# Calculated band gaps of crystals that contain silicon

This table covers 8 crystals that contain silicon. Their band gaps were obtained from calculations with PBEsol in GPAW. A relaxation with PBE preceded these calculations and supplied the crystal structures. The column for mean atomic mass reflects only the formula of each crystal, not any calculated property.

```json
[
  {"crystal": "SiSeS", "structure": "I2_12_12_1", "mean atomic mass (u)": 46, "band gap (eV)": 2.433},
  {"crystal": "SrSi2PbO6", "structure": "P4/mmm", "mean atomic mass (u)": 45, "band gap (eV)": 1.737},
  {"crystal": "HfSi4C5", "structure": "Cm", "mean atomic mass (u)": 35, "band gap (eV)": 1.256},
  {"crystal": "SiGe4SnN8", "structure": "C2/m", "mean atomic mass (u)": 39, "band gap (eV)": 1.195},
  {"crystal": "ZrHfSi2", "structure": "Pmc2_1", "mean atomic mass (u)": 81, "band gap (eV)": 0.000},
  {"crystal": "Au7SiGe", "structure": "P3m1", "mean atomic mass (u)": 164, "band gap (eV)": 0.000},
  {"crystal": "Ta2SiPb", "structure": "Pmn2_1", "mean atomic mass (u)": 149, "band gap (eV)": 0.000},
  {"crystal": "Li6WSiTe8", "structure": "P-42m", "mean atomic mass (u)": 80, "band gap (eV)": 0.000}
]
```

On the whole, the mean atomic mass falls as the band gap rises, though the trend admits exceptions. Take SiSeS and HfSi4C5. The band gap of SiSeS is larger, 2.433 eV against 1.256 eV, but its mean atomic mass, 46 u, is higher than that of HfSi4C5, 35 u.